### Mean nearest-neighbour distance, density of states near the Fermi level, work function and band gap of films that contain tellurium

For 8 films that contain tellurium, the mean nearest-neighbour distance, density of states near the Fermi level, work function and band gap were calculated with PBE using VASP 6.6.1, and the results are given below.

\begin{tabular}{lrrrrrr}
\hline
crystal & crystal structure & film & mean nearest-neighbour distance (Å) & DOS within 0.2 eV of the Fermi level (states/eV per atom) & work function (eV) & band gap (eV) \\
\hline
TeS3(111) & Im-3m & 6.4 Å & 2.37 & 0.8 & 5.5 & 0.000 \\
Pd3P2Te4(10-10) & – & 11 Å, P at the surface & 2.55 & 0.5 & 5.1 & 0.000 \\
IrTe2(10-10) & CdI2 type & 10.2 Å & 2.61 & 0.5 & 4.7 & 0.000 \\
FeTe(10-10) & NiAs type & 14.3 Å & 2.57 & 1.1 & 4.6 & 0.000 \\
PdTe(11-20) & NiAs type & 6.3 Å & 2.70 & 0.5 & 4.6 & 0.000 \\
NiCuTe2(10-10) & P-3m1 & 3.6 Å & 2.62 & 0.7 & 4.5 & 0.000 \\
In3Pb2Te5(110) & – & 11 Å, Pb at the surface & 3.08 & 0.4 & 4.0 & 0.000 \\
ZrTe(11-20) & WC type & 11.4 Å & 2.90 & 0.6 & 3.6 & 0.000 \\
\hline
\end{tabular}

At 3.08 Å, the mean nearest-neighbour distance of In3Pb2Te5(110) is the largest in the table. The smallest is that of TeS3(111), at 2.37 Å. Across the table, the work function tends to be smaller in crystals whose mean nearest-neighbour distance is larger. The tendency does not hold for IrTe2(10-10) and FeTe(10-10). Although the mean nearest-neighbour distance of IrTe2(10-10), 2.61 Å, is larger than that of FeTe(10-10), 2.57 Å, its work function of 4.7 eV is larger than the 4.6 eV of FeTe(10-10).